## Computed density and mean nearest-neighbour distance of crystals that contain gallium

The following values are calculated, not measured: density and mean nearest-neighbour distance for 14 crystals that contain gallium, obtained with PBEsol in SIESTA 5.4.2. For clarity, the mean atomic mass is derived from the formula and is not a calculated result.

| crystal | mean atomic mass (u) | density (g/cm³) | mean nearest-neighbour distance (Å) |
|---|---|---|---|
| AlGaO3 (R32) | 29 | 5.18 | 1.9048 |
| LuAlGa2O6 (R3) | 44 | 6.96 | 1.9523 |
| AlGaInN3 (P3m1) | 42 | 5.59 | 1.9590 |
| AlGaAsN (P3m1) | 46 | 4.72 | 2.0982 |
| GaB3As4 (R3m) | 50 | 5.21 | 2.1224 |
| GaIn3AsN3 (Pm) | 66 | 6.39 | 2.1607 |
| Ga3BP4 (R3m) | 43 | 3.93 | 2.2143 |
| GaP (R-3m) | 50 | 4.05 | 2.3034 |
| AlGa3Te2S4 (Cm) | 62 | 4.07 | 2.3613 |
| TiGaNi (P-62m) | 59 | 7.23 | 2.4871 |
| AlGaIn2Sb3As (Cm) | 96 | 5.24 | 2.6176 |
| GaIn3Sb3P (Amm2) | 101 | 5.40 | 2.6222 |
| LiGaTe2 (P-4m2) | 83 | 4.67 | 2.6680 |
| GaIn (R-3m) | 92 | 6.79 | 3.0398 |

- The mean nearest-neighbour distance and the mean atomic mass broadly rise together. Crystals with a larger mean nearest-neighbour distance mostly also have a higher mean atomic mass.
- This does not hold for Ga3BP4 and AlGaAsN. Although the mean nearest-neighbour distance of Ga3BP4 is larger (2.2143 Å compared with 2.0982 Å), its mean atomic mass is lower (43 u compared with 46 u).
- At the upper end of the mean nearest-neighbour distance values is GaIn with 3.0398 Å. At the lower end is AlGaO3 with 1.9048 Å.